**Minimum direct gap, mean nearest-neighbour distance and density of selected crystals of two elements**

Using VASP 6.6.1 at the r2SCAN+rVV10 level, the minimum direct gap, mean nearest-neighbour distance and density were obtained for 16 crystals of two elements. They are listed below. The mean atomic mass needs no calculation beyond the formula itself.

```
crystal     structure  mean atomic mass (u)  minimum direct gap (eV)  mean nearest-neighbour distance (Å)  density (g/cm³)
B2S3           P3_121                 23.56                     2.50                                 1.80              2.2
GaN              Fmm2                 41.87                     2.08                                 1.85              5.4
TiO2             Pbcn                 26.62                     3.00                                 1.88              4.3
TiO2         P4_2/nmc                 26.62                     2.85                                 1.89              4.5
GaN       zinc blende                 41.87                     2.13                                 1.95              6.1
LiCl           I4/mmm                 21.20                     6.55                                 2.44              1.8
SiSn         wurtzite                 73.40                     0.43                                 2.60              4.5
SiSn      zinc blende                 73.40                     1.07                                 2.60              4.5
ZnTe      zinc blende                 96.49                     1.83                                 2.64              5.7
Mg2Si    antifluorite                 25.56                     2.46                                 2.74              2.0
CdBr2            R-3m                 90.74                     3.53                                 2.79              5.2
GeI2        CdI2 type                108.81                     2.22                                 3.00              5.1
PbBr2       CdI2 type                122.34                     2.88                                 3.04              5.8
PbTe      zinc blende                167.40                     1.31                                 3.13              5.9
PbTe        rock salt                167.40                     1.03                                 3.25              8.1
CsAu        CsCl type                164.94                     1.69                                 3.64              7.4
```

The extremes of density are PbTe (rock salt) with 8.1 g/cm³ and LiCl with 1.8 g/cm³. There is a general tendency for the density to increase with the mean atomic mass. GeI2 and GaN (zinc blende) go against this: GeI2 has the higher mean atomic mass (108.81 u against 41.87 u), yet its density is lower (5.1 g/cm³ against 6.1 g/cm³). Why is GeI2 less dense than GaN (zinc blende) when its atoms are heavier? They take up more room, 35.65 Å³ per atom compared with 11.37 Å³. Crystals that contain lead (3 of them) have an average density of 6.6 g/cm³, and the others one of 4.5 g/cm³.